VASP calculations with PBEsol give the density and formation energy of the 10 crystals that contain silicon listed here. The column of mean atomic mass follows directly from each formula.

\begin{tabular}{lrrr}
\hline
crystal & density (g/cm³) & formation energy (eV/atom) & mean atomic mass (u) \\
\hline
PtIr2RuSi4 (Pm) & 11.77 & -0.74 & 99.12 \\
LaCeCo2Si2 (P4mm) & 6.86 & -0.69 & 75.51 \\
Si5Pb3C4 (P3m1) & 6.60 & 0.72 & 67.51 \\
CaNi4Si2Pb (P-6m2) & 7.20 & -0.39 & 67.28 \\
Si2GeSn (P31m) & 4.30 & 0.08 & 61.88 \\
Si3Pb3N8 (P-6) & 7.07 & 0.02 & 58.42 \\
Si8GeSn3 (P31m) & 3.85 & 0.14 & 54.45 \\
Ti5Ni2PdSi8 (Pm) & 5.15 & -0.61 & 42.99 \\
Si11GeC2 (R3m) & 2.78 & 0.26 & 28.97 \\
Si7C3 (I-4m2) & 2.66 & 0.74 & 23.26 \\
\hline
\end{tabular}

A higher density tends to go with a lower formation energy. An exception is Si5Pb3C4: its density is higher than that of Si2GeSn (6.60 g/cm³ against 4.30 g/cm³), yet its formation energy is higher (0.72 eV/atom against 0.08 eV/atom).